## The basal-plane Drude plasma energy and phonon-limited resistivity at 300 K of crystals of two elements as calculated

I used the unnamed code with PBEsol to calculate the basal-plane Drude plasma energy and phonon-limited resistivity at 300 K of 10 crystals of two elements. The table collects the results.

```
crystal  structure  basal-plane Drude plasma energy (eV)  resistivity from phonons at 300 K (μΩ cm)
Ta3C2         R-3m                                  4.40                                       13.3
Pt2Ge       I4/mmm                                  5.82                                        6.0
AlCu3       P4/mmm                                  8.82                                        4.0
Cu2Mo       P6/mmm                                  4.44                                       23.5
W2Mo     CdI2 type                                  7.90                                        5.3
CuAg3       I4/mmm                                  8.85                                        2.1
NbC      NiAs type                                  4.16                                       32.5
NiS      NiAs type                                  4.04                                       40.8
AlAg          P3m1                                  6.92                                        9.0
Al4Co         I4/m                                  4.38                                       15.0
```

- The phonon-limited resistivity at 300 K ranges from 2.1 μΩ cm for CuAg3 to 40.8 μΩ cm for NiS.
- In most pairs of crystals, the one with the higher basal-plane Drude plasma energy has the lower phonon-limited resistivity at 300 K.
- I note Cu2Mo and Ta3C2 as one departure from the rule. The basal-plane Drude plasma energy of Cu2Mo (4.44 eV) is higher than that of Ta3C2 (4.40 eV), and still its phonon-limited resistivity at 300 K, 23.5 μΩ cm, is higher than 13.3 μΩ cm.